Results for crystals that contain molybdenum: minimum direct gap and formation energy

For 10 crystals that contain molybdenum, minimum direct gap and formation energy were calculated with r2SCAN+rVV10 in VASP. The table sums up what came out. The mean atomic mass column is worked out from the formula and is not an output of the calculations.

| crystal | structure | minimum direct gap (eV) | formation energy (eV/atom) | mean atomic mass (u) |
|---|---|---|---|---|
| ZnMoO4 | C2/c | 3.2 | -2.0196 | 37.6 |
| W2MoS6 | P3m1 | 1.6 | -1.0033 | 72.9 |
| WMo3O8 | Pmm2 | 1.5 | -2.0995 | 50.0 |
| Mo4TeSe3S4 | Pm | 1.3 | -0.8408 | 73.0 |
| WMoTeSe3 | P-3m1 | 1.2 | -0.5226 | 107.4 |
| MoTe2 | P6_3/mmc | 1.1 | -0.3011 | 117.0 |
| Mo4Te4Se3S | Pm | 1.1 | -0.5240 | 96.9 |
| Mo2TeSe3 | P3m1 | 1.1 | -0.6173 | 92.7 |
| Mo2TeS3 | P3m1 | 0.9 | -0.8131 | 69.3 |
| Mo4Te7Se | P3m1 | 0.6 | -0.3459 | 113.0 |

Sorting by formation energy mostly sorts by minimum direct gap in reverse: crystals with a higher formation energy generally show a smaller minimum direct gap. Compare WMoTeSe3 with Mo2TeS3: WMoTeSe3 has the higher formation energy, -0.5226 eV/atom against -0.8131 eV/atom, and still its minimum direct gap is larger, 1.2 eV against 0.9 eV. The largest minimum direct gap in the table belongs to ZnMoO4, at 3.2 eV, and the smallest to Mo4Te7Se, at 0.6 eV. Averaged over the 7 crystals that contain tellurium, the minimum direct gap is 1.0 eV. The others average 2.1 eV.